Below are the ionisation energy, minimum direct gap and electron affinity of 7 films with (11-20) faces, all calculated with PBE+D3(BJ) in GPAW 26.7.0. For the geometries, I used structures relaxed with r2SCAN.

```
crystal           crystal structure             film  ionisation energy (eV)  minimum direct gap (eV)  electron affinity (eV)
MgCdSe2(11-20)                  R3m           10.8 Å                    5.92                    1.873                   4.044
Zn2CdSeS2(11-20)               P3m1            7.9 Å                    5.86                    1.908                   3.956
Si2GeSn(11-20)                  R3m  8.3 Å, H-capped                    4.57                    1.222                   3.351
MgSe(11-20)                wurtzite            4.2 Å                    6.37                    3.289                   3.208
MgTe(11-20)                wurtzite           13.8 Å                    5.84                    2.655                   3.187
KInS2(11-20)                   R-3m            7.9 Å                    5.20                    2.515                   2.755
MgSiO3(11-20)                   R3c            9.7 Å                    6.40                    3.678                   2.722
```

There is a tendency for a larger minimum direct gap to come with a higher ionisation energy. MgTe(11-20) and MgCdSe2(11-20) go the other way. The minimum direct gap is 2.655 eV for MgTe(11-20) and 1.873 eV for MgCdSe2(11-20), so larger for MgTe(11-20), but the ionisation energy of MgTe(11-20) is lower, 5.84 eV against 5.92 eV.

Taking the 4 crystals that contain magnesium, the mean ionisation energy is 6.13 eV, against 5.21 eV for the rest. MgSiO3(11-20) has the highest ionisation energy in the table, at 6.40 eV, and Si2GeSn(11-20) the lowest, at 4.57 eV.